### Transverse speed of sound and density of crystals that contain strontium

The table below covers 14 crystals that contain strontium. The transverse speed of sound and density in it were calculated with r2SCAN, using VASP. The mean atomic mass is set by the formula alone, and the calculations don't enter into it.

```
crystal    structure  transverse speed of sound (km/s)  density (g/cm³)  mean atomic mass (u)
SrCd2Bi2       P-3m1                             1.453              7.4                146.08
SrI2        fluorite                             1.265              4.4                113.81
SrIn2         P6/mmm                             1.784              5.7                105.75
Sr3PbO         Pm-3m                             2.574              5.8                 97.21
Sr3As2          R-3c                             2.005              3.7                 82.54
SrBr2       fluorite                             1.658              4.0                 82.48
Sr3SbN         Pm-3m                             2.965              4.7                 79.73
Sr3SnO         Pm-3m                             2.874              4.8                 79.51
BaSrCl4       P4/mmm                             2.049              3.3                 61.12
SrGa2P2     P6_3/mmc                             3.532              4.3                 57.80
Sr3MgO4        Pm-3m                             3.787              4.6                 43.90
Sr2YFeO6       Fm-3m                             3.660              5.3                 41.60
SrMgO2        P4/mmm                             4.233              4.3                 35.98
SrCaTi2O6      Fm-3m                             5.138              4.5                 31.94
```

Now compare mean atomic mass with transverse speed of sound: crystals with a higher mean atomic mass mostly have a lower transverse speed of sound. Not every crystal fits, though. Sr3PbO has a mean atomic mass of 97.21 u against 82.48 u for SrBr2, but its transverse speed of sound, at 2.574 km/s, is higher than the 1.658 km/s of SrBr2. Among these crystals, SrCaTi2O6 has the highest transverse speed of sound, 5.138 km/s, while SrI2 has the lowest, 1.265 km/s.